**Crystals of space group P6_3mc, computed band gaps**

The table lists the band gaps of 11 crystals of space group P6_3mc, calculated with SCAN in GPAW 26.7.0. The structures used here were first relaxed with PBEsol. The column of mean atomic mass comes from the chemical formula alone.

| crystal | mean atomic mass (u) | band gap (eV) |
|---|---|---|
| HfSiC2 | 58 | 1.3 |
| SnC | 65 | 1.1 |
| ZnS | 49 | 2.7 |
| TaC | 96 | 0.0 |
| VInC2 | 47 | 0.6 |
| Ga3SbN2 | 60 | 0.0 |
| TaSn | 150 | 0.0 |
| AlGa2N3 | 35 | 3.1 |
| SiSn | 73 | 0.6 |
| SiC | 20 | 2.6 |
| NbInC2 | 58 | 0.5 |

Where the mean atomic mass is higher, the band gap is usually smaller. HfSiC2 has a higher mean atomic mass than VInC2 (58 u against 47 u). Its band gap is nevertheless larger: 1.3 eV against 0.6 eV.